The band gaps shown below were not measured but calculated, with G0W0@r2SCAN in VASP 6.6.1, for 9 crystals that contain bismuth. Before these calculations, the crystal structures had already been relaxed with a different method, r2SCAN. The mean atomic mass is listed only for comparison, since it can be found from the formula without any calculation.

| crystal | structure | band gap (eV) | mean atomic mass (u) |
|---|---|---|---|
| LaYSc3BiO9 | Cm | 4.53 | 48 |
| LaSc3Bi2O9 | Cm | 3.20 | 56 |
| NbBiO4 | P2/c | 3.19 | 61 |
| SrBi2O6 | P-31m | 2.92 | 67 |
| TaNbBi2O8 | P2 | 3.41 | 68 |
| TaBiO4 | P2/c | 3.84 | 76 |
| GaAg2BiS4 | I-42m | 1.35 | 78 |
| BiO2 | C2/c | 2.39 | 80 |
| TaPb2BiO6 | Pmm2 | 1.71 | 90 |

There is a clear inverse trend between the band gap and the mean atomic mass. On the whole, the crystals with a larger band gap show a lower mean atomic mass. The comparison of TaBiO4 with NbBiO4 goes against the trend. Although TaBiO4 has the larger band gap of the two, 3.84 eV rather than 3.19 eV, its mean atomic mass is higher: 76 u against 61 u.